For 13 molybdenum vacancies, the table gives the defect formation energy and density of states near the Fermi level as calculated with rev-vdW-DF2. The calculations were run in VASP.

| crystal | crystal structure | defect | defect formation energy (eV) | DOS within 0.4 eV of the Fermi level (states/eV per atom) |
|---|---|---|---|---|
| TiMo3Se4S4 | Pmm2 | Mo vacancy (site 1 of 3), cell of 23 atoms | 2.74 | 0.186 |
| TiMo3S8 | P-6m2 | Mo vacancy (site 1 of 2), cell of 35 atoms | 6.76 | 0.369 |
| NbMoSe4 | P-6m2 | Mo vacancy, cell of 23 atoms | 5.02 | 0.753 |
| VMoSe2S2 | P3m1 | Mo vacancy, cell of 23 atoms | 5.57 | 0.608 |
| NbWMo2Se8 | Pmm2 | Mo vacancy (site 2 of 2), cell of 23 atoms | 5.08 | 0.637 |
| Mo3SnS8 | P-6m2 | Mo vacancy (site 2 of 2), cell of 35 atoms | 5.83 | 0.172 |
| ZrMoTe2Se2 | Pm | Mo vacancy, cell of 23 atoms | 3.25 | 0.625 |
| TiMoTe2Se2 | P-6m2 | Mo vacancy, cell of 23 atoms | 4.78 | 0.894 |
| TiMo3Te6Se2 | P3m1 | Mo vacancy (site 3 of 3), cell of 35 atoms | 3.32 | 0.521 |
| TaMoSe4 | P-6m2 | Mo vacancy, cell of 23 atoms | 5.01 | 0.717 |
| VMoTe4 | P-6m2 | Mo vacancy, cell of 23 atoms | 2.95 | 0.662 |
| TiMoS4 | R3m | Mo vacancy, cell of 23 atoms | 6.10 | 0.470 |
| VMoS4 | P-6m2 | Mo vacancy, cell of 23 atoms | 6.72 | 0.666 |

In this table, the defect formation energy and the density of states near the Fermi level are not related in any clear way. If you separate the 4 crystals that contain tellurium from the others, the mean defect formation energy comes to 3.58 eV for them and 5.43 eV for the rest.

The defect formation energy ranges from 2.74 eV for the Mo vacancy in TiMo3Se4S4 to 6.76 eV for the Mo vacancy in TiMo3S8. With defect formation energies of 6.76 eV and 6.72 eV, the Mo vacancy in TiMo3S8 and the Mo vacancy in VMoS4 hardly differ in this respect. In density of states near the Fermi level, though, they are clearly apart: 0.369 states/eV per atom for the Mo vacancy in TiMo3S8 and 0.666 states/eV per atom for the Mo vacancy in VMoS4. These are neutral defects, and the energies count atoms as exchanged with the pure elements.